**Table: minimum direct gaps of crystals of space group P3m1**

Entries: 12 crystals of space group P3m1. Columns: minimum direct gaps, as calculated with PBE in GPAW 26.7.0. Structures were relaxed beforehand with rev-vdW-DF2. Unlike the other columns, the mean atomic mass needs no calculation: the formula fixes it.

| crystal | minimum direct gap (eV) | mean atomic mass (u) |
|---|---|---|
| B2CS | 3.76 | 16.42 |
| Sn2SeS3 | 1.14 | 68.76 |
| Zr3Hf2Se3S7 | 0.97 | 72.80 |
| MgPbS2 | 1.64 | 73.91 |
| Zr3Se5S | 0.89 | 77.84 |
| WMoSe3S | 0.94 | 91.46 |
| PbSnS2 | 0.85 | 97.51 |
| WMoTeSe3 | 0.86 | 107.38 |
| Mo2Te3Se | 0.84 | 108.95 |
| WMoTe3Se | 0.69 | 123.59 |
| Pb2SbAsTe5 | 0.26 | 138.79 |
| W4Te7Se | 0.66 | 142.29 |

Where the mean atomic mass is higher, the minimum direct gap is smaller in most cases. Not every pair follows this. For MgPbS2 the mean atomic mass is 73.91 u, for Sn2SeS3 it is 68.76 u, yet the minimum direct gap of MgPbS2, at 1.64 eV, is larger than the 1.14 eV of Sn2SeS3. B2CS has the largest minimum direct gap (3.76 eV), Pb2SbAsTe5 the smallest (0.26 eV).

Caveat: the calculations say nothing on whether all these crystals can be made, and some are paper crystals only.